# Films that contain titanium: mean nearest-neighbour distance and surface energy

The table below lists the mean nearest-neighbour distance and surface energy of 9 films that contain titanium, calculated with MACE-MPA-0 in MACE.

```
crystal         crystal structure    film  mean nearest-neighbour distance (Å)  surface energy (J/m²)
ZrHfTi4N6(100)               C2/m  13.8 Å                               2.1171                  2.555
TiW(100)                     Cmmm   6.3 Å                               2.6796                  2.518
Hf2TiN3(001)                 Immm  18.7 Å                               2.1804                  2.461
ZrTiC2(010)                  Pmmn   4.6 Å                               2.1232                  2.032
TiMoN2(10-10)               P-3m1   7.4 Å                               2.0756                  1.507
TiSi(010)                    Cmmm  16.5 Å                               2.6092                  1.224
Ti4O5(100)                   I4/m   6.6 Å                               1.9683                  1.194
TiCrN2(110)                P4/mmm   4.2 Å                               2.0364                  1.173
SrTiO3(100)                I4/mcm   5.6 Å                               1.9754                  0.788
```

As a rule, though not without exceptions, a higher surface energy goes together with a larger mean nearest-neighbour distance in this table. This does not hold for ZrHfTi4N6(100) and TiSi(010). Although the surface energy of ZrHfTi4N6(100) is higher (2.555 J/m² compared with 1.224 J/m²), its mean nearest-neighbour distance is smaller (2.1171 Å compared with 2.6092 Å). Ti4O5(100) shows the smallest mean nearest-neighbour distance (1.9683 Å), and TiW(100) the largest (2.6796 Å).